## Aluminium-doped crystals: maximum gap near the Fermi level and substitution energy

For 6 aluminium-doped crystals, the following table gives the maximum gap near the Fermi level and substitution energy as calculated with PBE in ABINIT 10.8.3.

```
crystal  crystal structure                      defect  max. gap near the Fermi level (eV)  substitution energy (eV)
Zn2HgS3             P6_3mc  Al-doped, cell of 36 atoms                               0.448                     −1.49
Si5SnC6               P3m1  Al-doped, cell of 36 atoms                               1.183                      1.14
SiC                 P6_3mc  Al-doped, cell of 48 atoms                               1.868                      1.63
BeBr2               P3_121  Al-doped, cell of 27 atoms                               2.263                      1.37
Si3N4                 P31c  Al-doped, cell of 28 atoms                               4.613                      1.41
BN                wurtzite  Al-doped, cell of 48 atoms                               5.181                      2.16
```

If you sort the crystals by maximum gap near the Fermi level, the substitution energy generally climbs along with it, if not at every single step. Not all crystals follow this pattern. The maximum gap near the Fermi level is larger for Al-doped BeBr2 (2.263 eV) than for Al-doped SiC (1.868 eV), whereas the substitution energy of Al-doped BeBr2 (1.37 eV) is lower than that of Al-doped SiC (1.63 eV). Of all the crystals in the table, Al-doped BN has the highest substitution energy at 2.16 eV, while Al-doped Zn2HgS3 has the lowest substitution energy at −1.49 eV. The defect energies are for neutral defects, with atoms exchanged with the pure elements.